### Table of calculated lattice parameter c and lattice parameter b for crystals of space group Fddd that contain oxygen

We calculated the lattice parameter c and lattice parameter b of 6 crystals of space group Fddd that contain oxygen using r2SCAN+rVV10 as implemented in the unnamed code, and the results are collected in the following table.

| crystal | c (Å) | b (Å) |
|---|---|---|
| InHO | 9.93 | 7.6932 |
| ScHO | 9.87 | 7.9747 |
| AuHO | 9.49 | 8.0321 |
| InOF | 10.20 | 8.3747 |
| YHO | 10.68 | 8.6976 |
| LaHO | 11.51 | 9.5110 |

The lattice parameter c is largest for LaHO (11.51 Å) and smallest for AuHO (9.49 Å). In general, a larger lattice parameter c goes along with a larger lattice parameter b in this set. This trend does not hold for every pair, however. Of InHO and AuHO, InHO has the larger lattice parameter c (9.93 Å against 9.49 Å), yet its lattice parameter b (7.6932 Å) is smaller than that of AuHO (8.0321 Å). The series ScHO 9.87 Å, YHO 10.68 Å, LaHO 11.51 Å shows a lattice parameter c that increases with every step down the group of the changing element.